For this report I calculated the Poisson's ratio and shear modulus of 11 crystals that contain gallium, using PBEsol in VASP 6.6.1, and the results are gathered in the table below.

```
crystal,Poisson's ratio,shear modulus (GPa)
MnCr3AlGa (P4mm),0.26,117.99
ScAl2GaN4 (Pm),0.30,81.24
MgGa2O4 (spinel),0.31,77.78
Hf2Ga (I4/mcm),0.27,67.95
LiGaPb2O6 (P-31m),0.30,61.84
GaB3Sb4 (Amm2),0.22,57.67
ScGaInN3 (Imm2),0.34,54.24
AlGaSbP (Pmm2),0.26,37.15
Li2GaPt (F-43m),0.33,36.56
Ga2CdSe4 (I-4),0.27,20.31
GaInCdSe4 (P222),0.30,17.28
```

The Poisson's ratio ranges from 0.22 for GaB3Sb4 up to 0.34 for ScGaInN3. In this table there is no clear relationship between the shear modulus and the Poisson's ratio. AlGaSbP (shear modulus 37.15 GPa) and Li2GaPt (shear modulus 36.56 GPa) are nearly identical in shear modulus but not in Poisson's ratio, which is 0.26 and 0.33 respectively.